## Effective hole mass, formation energy and band gap of crystals that contain germanium

The table below lists the effective hole mass, formation energy and band gap of 14 crystals that contain germanium, calculated with PBEsol in CP2K 2026.2.

\begin{tabular}{lrrrr}
\hline
crystal & structure & hole mass (mₑ) & formation energy (eV/atom) & band gap (eV) \\
\hline
Ba4Si3GeO12 & P1 & 3.122 & -2.830 & 3.897 \\
HfGeO4 & P-42\_1m & 1.800 & -2.588 & 2.224 \\
HfGeO4 & P2\_1/m & 1.934 & -2.568 & 2.924 \\
HfGe3O8 & C2/m & 1.495 & -2.096 & 1.819 \\
ZrGe3O8 & C2/m & 1.534 & -2.028 & 1.784 \\
TiGe3O8 & C2/m & 1.463 & -1.985 & 1.609 \\
GeSO3 & P2\_1/m & 1.528 & -1.180 & 3.102 \\
TiGeN2O & P2\_1 & 2.490 & -1.179 & 2.438 \\
HfSi4GeN8 & Pm & 1.236 & -1.055 & 2.775 \\
Ti2Pt2SiGe & P-4m2 & 0.697 & -0.954 & 0.912 \\
Ti3Pt3SiGe2 & C222\_1 & 0.688 & -0.936 & 0.929 \\
Ti3Pt3SiGe2 & C222 & 0.684 & -0.935 & 0.914 \\
GePbTeS & R3m & 0.119 & -0.326 & 0.428 \\
Cd2SiGeAs2P2 & C2 & 0.123 & -0.105 & 0.585 \\
\hline
\end{tabular}

Ordering the crystals by formation energy shows that the effective hole mass mostly runs the other way. Those with a higher formation energy usually have a smaller effective hole mass. The trend does not hold for all pairs. The formation energy of TiGeN2O is higher than that of HfGe3O8 (-1.179 eV/atom against -2.096 eV/atom), but its effective hole mass is larger (2.490 mₑ against 1.495 mₑ). Among the entries, Ba4Si3GeO12 has the largest effective hole mass, at 3.122 mₑ, and GePbTeS has the smallest effective hole mass, at 0.119 mₑ.

Calculations of this kind do not show whether all of these crystals can be made. Some of them exist only on paper.